The lattice parameter a and density of states near the Fermi level given here for 6 crystals of space group Pm-3m were obtained by calculation, with r2SCAN+SOC as the method and the unnamed code as the code.

\begin{tabular}{lrr}
\hline
crystal & a (Å) & DOS within 0.2 eV of the Fermi level (states/eV per atom) \\
\hline
Ti4O & 4.1473 & 0.718 \\
Zr4O & 4.5484 & 0.689 \\
Hf4O & 4.4913 & 0.645 \\
GaCd3N & 4.5768 & 0.538 \\
GaCu3N & 3.9376 & 0.362 \\
TaNb3C4 & 4.4768 & 0.347 \\
\hline
\end{tabular}

Among all entries, Ti4O shows the highest density of states near the Fermi level and TaNb3C4 the lowest density of states near the Fermi level, with values of 0.718 states/eV per atom and 0.347 states/eV per atom respectively. Within this set of crystals, the lattice parameter a does not depend on the density of states near the Fermi level in any evident manner.